Calculated volume per atom and net spin moment per atom for crystals that contain palladium

The table below lists the volume per atom and net spin moment per atom of 20 crystals that contain palladium, all calculated with PBE in VASP.

```
crystal       structure  volume per atom (Å³)  net moment per atom (μB)
LaGdPd2Sb4         P4mm                  25.0                      0.86
LaNiPdGe2        P4/nmm                  18.7                      0.00
NaCr2Pd3           Imma                  18.2                      0.00
NiPd2Sn2       I4_1/amd                  17.9                      0.00
Ti6PdPt          P4/mmm                  16.2                      0.21
Al7Ni6Hg6Pd7        R-3                  15.4                      0.00
Co3Pd2BiAs        Fd-3m                  15.4                      0.38
MnGaPd            P-62m                  15.2                      1.28
Sc2Co3Pd3      P6_3/mmc                  14.7                      0.53
Fe5Pd3Pt2          R-3m                  14.3                      1.71
Co2Pd3As           C2/m                  14.0                      0.53
Fe13Pd7Rh6          R-3                  13.7                      1.75
Co2PdRuGe2        P-6m2                  13.5                      0.29
Co2Ni2PdPt3        Pmm2                  13.4                      0.86
NiPd            WC type                  13.4                      0.55
Ni2PdPt          I4/mmm                  13.3                      0.54
Fe2CuPd3C         Fd-3m                  12.8                      0.00
Ni3Pd2           I4/mmm                  12.8                      0.51
NiCu2Pd3B         Fd-3m                  12.5                      0.00
Fe2Co2NiPd       P4/mmm                  12.2                      1.67
```

- The net spin moment per atom does not follow the volume per atom in any evident way here.
- Although the volume per atom is almost identical for Co3Pd2BiAs (15.4 Å³) and MnGaPd (15.2 Å³), the net spin moment per atom is 0.38 μB for the former and 1.28 μB for the latter.
- Averaged over the 4 crystals that contain iron, the net spin moment per atom is 1.28 μB, whereas the remaining crystals average 0.41 μB.